For 8 crystals that contain nitrogen, the band gaps given below were obtained from LDA calculations performed with Quantum ESPRESSO. These calculations were performed on structures relaxed earlier with PBE+D3(BJ). Unlike the other columns, the mean atomic mass is determined by the formula alone and is not a result of the calculations.

```
crystal	structure	band gap (eV)	mean atomic mass (u)
Al2B2PN3	P3m1	0.00	18.6
B4AsN3	P-6m2	0.36	20.0
GaB3AsN3	Cm	0.23	27.4
Al4B4As3PN4	P-6m2	0.00	28.9
B4As2PN	Pmm2	0.00	29.8
SiGeN2	R3m	1.72	32.2
ZrTiN2Cl2	Pmm2	0.96	39.7
In2PN	P-6m2	0.00	68.7
```

Separating the 4 crystals that contain phosphorus from the others gives mean values of the band gap of 0.00 eV and 0.82 eV, respectively. A comparison of the mean atomic mass with the band gap reveals no clear trend for the crystals listed.

The present calculations give no indication of whether every crystal considered can be synthesised. Some exist only as hypothetical structures.